Calculated distance to the site's neighbours and substitution energy of point defects in crystals that contain platinum

Listed here are distance to the site's neighbours and substitution energy for 16 point defects in crystals that contain platinum. The values were obtained from calculations with PBEsol in the unnamed plane-wave code.

| crystal | crystal structure | defect | mean distance to neighbours (Å) | substitution energy (eV) |
|---|---|---|---|---|
| CoNiPt2Si4 | Pm | Al-doped, cell of 32 atoms | 2.583 | 1.97 |
| PtIrSi2 | P2_1/m | Sb-doped, cell of 32 atoms | 2.618 | 1.72 |
| In2Pt | antifluorite | Sn-doped, cell of 24 atoms | 2.965 | 1.59 |
| Pt2SiGe | Pm | Au-doped, cell of 32 atoms | 2.731 | 1.53 |
| AlPt2 | Pnma | Zn-doped, cell of 24 atoms | 2.679 | 1.34 |
| Ni4Pt4Si5Ge3 | Pm | Cu-doped, cell of 32 atoms | 2.593 | 1.20 |
| Al3NiPt | Cm | Zn-doped, −0.5% biaxial strain in the (11-20) plane, cell of 30 atoms | 2.752 | 0.87 |
| PtSi | Pnma | Zr-doped, cell of 32 atoms | 2.750 | 0.78 |
| PtS | P4_2/m | Cu-doped, cell of 32 atoms | 2.319 | 0.68 |
| PtI2 | P-1 | Au-doped, cell of 36 atoms | 2.756 | 0.46 |
| Ti2PdPt9 | P4/mmm | Ni-doped, cell of 24 atoms | 2.724 | 0.42 |
| Al7AgPt5Ru2 | Cm | Si-doped, cell of 45 atoms | 2.806 | -0.07 |
| ThPt2 | cubic Laves | La-doped, cell of 24 atoms | 3.246 | -0.14 |
| Al4CuPt3 | R3 | Li-doped, cell of 32 atoms | 2.637 | -0.28 |
| CoPtO2 | R-3m | Ga-doped, cell of 28 atoms | 2.025 | -1.43 |
| Pt2Bi2O7 | Fd-3m | Al-doped, cell of 44 atoms | 1.959 | -5.78 |

Al-doped CoNiPt2Si4 shows the highest substitution energy of the table and Al-doped Pt2Bi2O7 the lowest. No clear relation between the distance to the site's neighbours and the substitution energy is seen in this table. Among the listed crystals, 5 contain silicon. Their mean substitution energy is 1.44 eV, compared with -0.21 eV for the rest. Neutral defects are assumed throughout, with energies for atoms exchanged with the pure elements.